## Calculated mean nearest-neighbour distance, Fermi velocity and density of crystals of space group R-3m

For 9 crystals of space group R-3m, the mean nearest-neighbour distance, Fermi velocity and density were computed at the LDA level with VASP. The results are collected in the table. Unlike the other values, the mean atomic mass follows from the chemical formula.

\begin{tabular}{lrrrr}
\hline
crystal & mean nearest-neighbour distance (Å) & mean atomic mass (u) & mean Fermi velocity (×10⁵ m/s) & density (g/cm³) \\
\hline
S & 2.53 & 32.06 & 15.14 & 3.29 \\
MoS2 & 2.40 & 53.36 & 4.19 & 5.38 \\
GeSn & 2.54 & 95.67 & 5.36 & 5.64 \\
V2CO & 2.02 & 32.47 & 4.13 & 6.14 \\
GaInTe2 & 2.94 & 109.94 & 9.70 & 6.98 \\
ZnAg3 & 2.72 & 97.25 & 12.00 & 10.44 \\
ZnPd3 & 2.60 & 96.16 & 4.11 & 11.51 \\
HfWC2 & 2.20 & 96.59 & 6.31 & 14.69 \\
NiPt & 2.58 & 126.89 & 3.21 & 16.54 \\
\hline
\end{tabular}

Where the mean nearest-neighbour distance is larger, the mean atomic mass is, as a rule, higher too. Against this trend, the mean atomic mass of S (32.06 u) is lower than that of HfWC2 (96.59 u), even though the mean nearest-neighbour distance of S (2.53 Å) is larger than that of HfWC2 (2.20 Å). Of all entries, the mean nearest-neighbour distance is largest for GaInTe2 (2.94 Å) and smallest for V2CO (2.02 Å). Although S and GeSn have almost equal mean nearest-neighbour distances, 2.53 Å and 2.54 Å, their mean atomic masses are clearly different, at 32.06 u and 95.67 u.